This table covers 9 crystals of space group R3m. The columns give birefringences, calculated with PBE in Quantum ESPRESSO. The column for mean atomic mass is not a result of the calculations. It is taken from the formula.

| crystal | mean atomic mass (u) | birefringence, extraordinary less ordinary index |
|---|---|---|
| KNO3 | 20 | −0.200 |
| MgAl2O4 | 20 | −0.006 |
| KClO3 | 25 | −0.121 |
| LiNbO3 | 30 | −0.156 |
| RbClO3 | 34 | −0.116 |
| AgNO3 | 34 | −0.344 |
| Al2AsP | 40 | −0.002 |
| RbIO3 | 52 | −0.136 |
| CaBi2O4 | 75 | −0.114 |

The birefringence varies without clear relation to the mean atomic mass. The birefringence is highest for Al2AsP (-0.002) and lowest for AgNO3 (-0.344).